Using r2SCAN+rVV10 in VASP 6.6.1, we calculate the maximum gap near the Fermi level and maximum atomic spin moment for each of 7 point defects in crystals that contain cadmium. The table shows the values. All structures have already been relaxed with r2SCAN, and we use them as they are.

```
crystal,crystal structure,defect,max. gap near the Fermi level (eV),max. spin moment of an atom (μB)
Cr2CdS4,spinel,"Sb-doped, cell of 28 atoms",0.421,3.186
Ga2CdO4,spinel,"Cd-on-Ga antisite, cell of 28 atoms",1.554,0.124
Mg2CdSe2S,Cmc2_1,25% As,1.362,0.329
Mg4ZnCdO6,P2/m,"Mg vacancy (site 2 of 2), cell of 23 atoms",2.659,0.403
K4CdP2,R-3m,"K vacancy (10-fold site), cell of 27 atoms",1.024,0.072
CsCdBr3,cubic perovskite,25% Au,0.337,0.357
Mg4CdSe5,R3m,"Mg vacancy (site 3 of 4), cell of 29 atoms",2.123,0.278
```

No clear tendency connects maximum gap near the Fermi level and maximum atomic spin moment in the table.